Calculated effective hole mass and minimum direct gap of crystals of three elements

The table below lists the effective hole mass and minimum direct gap of 10 crystals of three elements, all calculated with revPBE+D3(BJ) in VASP 6.6.1.

| crystal | structure | hole mass (mₑ) | minimum direct gap (eV) |
|---|---|---|---|
| SrMg2F6 | P-3m1 | 3.2 | 6.521 |
| SrCa2F6 | P-3m1 | 2.6 | 7.353 |
| KBiO2 | R-3m | 2.3 | 1.779 |
| RbBiO2 | R-3m | 1.8 | 1.689 |
| LiBiO2 | R-3m | 1.2 | 1.399 |
| MgSnO2 | P2_1/m | 1.1 | 2.204 |
| CaZn5O6 | P3m1 | 0.9 | 0.948 |
| Al2TeSe | R3m | 0.3 | 1.309 |
| Al2SbAs | R3m | 0.2 | 0.609 |
| Al3Sb2As | Imm2 | 0.2 | 1.155 |

A larger minimum direct gap mostly comes with a larger effective hole mass. The trend does not hold for MgSnO2 and RbBiO2. With 2.204 eV against 1.689 eV, MgSnO2 is the one whose minimum direct gap is larger, but its effective hole mass is smaller (1.1 mₑ against 1.8 mₑ). Among the 3 crystals that contain aluminium, the mean effective hole mass is 0.2 mₑ. The remaining crystals average 1.9 mₑ.